Sulfur-doped crystals: distance to the site's neighbours and change in volume per atom

This table gives calculated values of the distance to the site's neighbours and change in volume per atom for 8 sulfur-doped crystals. All calculations were carried out with PET-OMat-S in UPET.

```
crystal,crystal structure,defect,mean distance to neighbours (Å),change in volume (%)
Si2Ge3SnN8,Pm,"S-doped, cell of 28 atoms",2.284,3.3
GaAlP2,P3m1,"S-doped, cell of 36 atoms",2.473,-0.1
ScN,rock salt,"S-doped, cell of 32 atoms",2.427,3.2
Al2AsP,P3m1,"S-doped, cell of 48 atoms",2.488,-0.2
CdGeP2,I-42d,"S-doped, cell of 32 atoms",2.580,0.5
AuBr,Fddd,"S-doped, +2% biaxial strain in the (110) plane, cell of 32 atoms",2.243,-1.6
GaInAsP,R3m,"S-doped, cell of 28 atoms",2.603,0.5
CrAgSe2,R3m,"S-doped, cell of 28 atoms",2.548,-1.2
```

In this table there is no clear relation between the change in volume per atom and the distance to the site's neighbours. The largest change in volume per atom here is that of S-doped Si2Ge3SnN8, 3.3 %, and the smallest is found for S-doped AuBr, −1.6 %.